Calculated with PBE in the unnamed plane-wave code, the longitudinal speed of sound, density, elastic constant C44 and minimum direct gap of 9 crystals that contain indium are set out below.

| crystal | structure | longitudinal speed of sound (km/s) | density (g/cm³) | C44 (GPa) | minimum direct gap (eV) |
|---|---|---|---|---|---|
| AlInO3 | R-3c | 6.69 | 6.1 | 83.06 | 2.0 |
| YInO3 | R32 | 6.08 | 5.9 | 56.13 | 2.7 |
| AlInO3 | R3c | 7.00 | 6.0 | 83.52 | 2.3 |
| LaGaIn2O6 | R3 | 5.47 | 6.8 | 47.53 | 2.1 |
| Al2In3P5 | R3m | 5.52 | 3.8 | 31.84 | 1.2 |
| InCuO2 | P6_3/mmc | 5.24 | 6.1 | 18.71 | 0.6 |
| ScAlIn2N4 | P-42m | 6.47 | 5.2 | 83.74 | 1.5 |
| YGaIn2O6 | R3 | 5.95 | 6.3 | 54.94 | 2.2 |
| Sc3In2N5 | R-3m | 7.41 | 6.0 | 84.90 | 1.9 |

- The values of elastic constant C44 span the interval between InCuO2, with 18.71 GPa, and Sc3In2N5, with 84.90 GPa.
- The elastic constants C44 and longitudinal speeds of sound broadly rise together: crystals with a higher elastic constant C44 mostly show a higher longitudinal speed of sound.
- LaGaIn2O6 is an exception: its elastic constant C44 is higher than that of Al2In3P5 (47.53 GPa against 31.84 GPa), yet its longitudinal speed of sound is lower (5.47 km/s against 5.52 km/s).

As is usual for PBE, the volumes here are likely to be slightly too large, and the densities correspondingly slightly too low.